The calculations used MACE-MPA-0+D3(BJ) in MACE and cover 13 crystals with the cubic perovskite structure. For each, the table gives the Poisson's ratio, lattice parameter a and elastic constant C12.

```
crystal,Poisson's ratio,a (Å),C12 (GPa)
RbPbI3,0.34,6.299,6
TlPbI3,0.38,6.203,7
BaZrO3,0.26,4.233,84
PbZrO3,0.30,4.185,93
SrZrO3,0.26,4.174,77
BaSnO3,0.24,4.157,79
CaZrO3,0.29,4.140,79
SrSnO3,0.25,4.083,75
BaTiO3,0.24,4.006,118
SrTiO3,0.24,3.917,104
LaGaO3,0.28,3.888,133
GaBiO3,0.31,3.877,146
MgTiO3,0.31,3.823,95
```

For these crystals, knowing the elastic constant C12 says little about the Poisson's ratio. A mean Poisson's ratio of 0.34 is found for the 3 crystals that contain lead, while the other crystals average 0.27.